Comparing change in volume per atom, density of states near the Fermi level and distance to the site's neighbours in point defects in crystals that contain germanium

Let me start with what is in the table: 9 point defects in crystals that contain germanium and their change in volume per atom, density of states near the Fermi level and distance to the site's neighbours, each value from a CP2K calculation with LDA.

```
crystal   crystal structure                                               defect  change in volume (%)  DOS within 0.4 eV of the Fermi level (states/eV per atom)  mean distance to neighbours (Å)
Si2GeC                   Cm                                             8.33% Ga                 0.537                                                      0.128                           2.0628
Si4GeC3               P-43m                                               25% Ga                 2.544                                                      0.230                           2.1239
Ge5Sn3                P-43m                                              16.7% C                -8.597                                                      0.198                           2.1426
Si3Ge2C                P3m1  8.33% Ga, +2.25% biaxial strain in the (0001) plane                 0.757                                                      0.122                           2.4036
Si4GeSn3              P-43m                                             6.25% Ga                 0.322                                                      0.161                           2.5273
SiGe3Sn2               P3m1                                               25% In                -0.100                                                      0.166                           2.6130
GeSn                   Imm2                                               20% As                 2.109                                                      0.281                           2.6531
Ti4Si7Ge                 C2                                             4.76% Ga                 0.669                                                      0.369                           2.6755
Zr5Ge3             P6_3/mcm                                             16.7% Ga                 0.359                                                      0.516                           2.9176
```

Nothing in the table has a density of states near the Fermi level above that of Zr5Ge3 with 16.7% Ga, 0.516 states/eV per atom, or below that of Si3Ge2C with 8.33% Ga, 0.122 states/eV per atom. As a rough rule in this table, a higher density of states near the Fermi level goes along with a larger distance to the site's neighbours, with some exceptions.

One exception is Si4GeC3 with 25% Ga against Si4GeSn3 with 6.25% Ga: Si4GeC3 with 25% Ga has the higher density of states near the Fermi level (0.230 states/eV per atom against 0.161 states/eV per atom), yet its distance to the site's neighbours is smaller, 2.1239 Å against 2.5273 Å. Here's one grouping: 6 crystals that contain silicon, with a mean density of states near the Fermi level of 0.196 states/eV per atom, and the others, with a mean of 0.332 states/eV per atom.